**A comparison of crystals of space group I-4m2 that contain phosphorus by band gap, lattice parameter a and formation energy**

My calculations with PBE+D3(BJ) in CP2K 2026.2 gave the band gap, lattice parameter a and formation energy of the 6 crystals of space group I-4m2 that contain phosphorus shown in the table. I did not calculate the mean atomic mass, since it can be worked out from the chemical formula alone.

| crystal | band gap (eV) | a (Å) | mean atomic mass (u) | formation energy (eV/atom) |
|---|---|---|---|---|
| Al2GaAsP2 | 1.610 | 3.909 | 43.43 | -0.496 |
| Al3As2P | 1.548 | 3.965 | 43.63 | -0.492 |
| Ga2InP3 | 1.118 | 3.959 | 57.86 | -0.354 |
| Ga2InB2P5 | 0.427 | 3.579 | 43.08 | -0.137 |
| GaIn2AsP2 | 0.342 | 4.112 | 72.71 | -0.249 |
| GaSb2AsP2 | 0.000 | 3.876 | 75.02 | 0.157 |

In general I found that a larger band gap goes together with a lower formation energy, but not in every case. For Ga2InB2P5 and GaIn2AsP2, the relation is reversed. The band gap of Ga2InB2P5 is larger (0.427 eV against 0.342 eV), but its formation energy is higher (-0.137 eV/atom against -0.249 eV/atom).